Table of minimum optical phonon frequency, Young's modulus, formation energy and volume per atom for crystals that contain cobalt

Here we collect 15 crystals that contain cobalt. For each, the minimum optical phonon frequency, Young's modulus, formation energy and volume per atom were calculated with PET-OMat-S, using UPET.

\begin{tabular}{lrrrrr}
\hline
crystal & structure & min. optical phonon at Γ (cm⁻¹) & Young's modulus (GPa) & formation energy (eV/atom) & volume per atom (Å³) \\
\hline
Co2NiRu3 & Cmmm & 131.9 & 317.52 & 0.1752 & 12.255 \\
Ti2AlCo2Ir & Amm2 & 136.3 & 189.56 & -0.5117 & 13.557 \\
Co2NiTe4 & spinel & 82.9 & 83.22 & -0.2118 & 21.209 \\
Co3Au5 & P4mm & 27.9 & 76.88 & 0.1260 & 15.433 \\
AlCo2Pt & Pmmm & 119.6 & 192.38 & -0.2768 & 12.773 \\
MnFe2Co8Pt & Pmm2 & 89.4 & 198.78 & -0.0132 & 11.496 \\
Ta2CoRu & P4/mmm & 62.4 & 122.98 & -0.2095 & 15.284 \\
Co3Ni3Pd4 & Cm & 81.0 & 153.13 & 0.0453 & 12.781 \\
Al6CoNi4Pt & P4/mmm & 56.1 & 176.88 & -0.6884 & 12.404 \\
MgCo6Si3Ge3 & P-6m2 & -103.9 & 226.52 & -0.3489 & 12.527 \\
Co3Pb2 & R-3m & 38.5 & 68.97 & 0.3483 & 17.047 \\
FeCo2PdB4 & Pm & 145.5 & 280.23 & -0.2221 & 8.462 \\
CoPd3Pt2Si3 & Pm & 55.7 & 119.97 & -0.5646 & 14.206 \\
Co2CuPt & Pmmm & 105.6 & 213.46 & 0.0265 & 12.472 \\
CoCu & R-3m & 126.7 & 185.22 & 0.1381 & 11.310 \\
\hline
\end{tabular}

There is a general tendency for the Young's modulus to be lower in crystals whose volume per atom is larger. Compare MgCo6Si3Ge3 with CoCu. Although the volume per atom of MgCo6Si3Ge3 (12.527 Å³) is larger than that of CoCu (11.310 Å³), the Young's modulus of MgCo6Si3Ge3 (226.52 GPa) is higher than that of CoCu (185.22 GPa). We see the same kind of departure when comparing AlCo2Pt with Al6CoNi4Pt. Here AlCo2Pt has the larger volume per atom, 12.773 Å³ as opposed to 12.404 Å³, and yet its Young's modulus (192.38 GPa) is higher than that of Al6CoNi4Pt (176.88 GPa).

When reading the phonon table, keep in mind that a negative frequency is the usual way of writing an imaginary one. An imaginary frequency indicates that the structure, in this form, is not stable.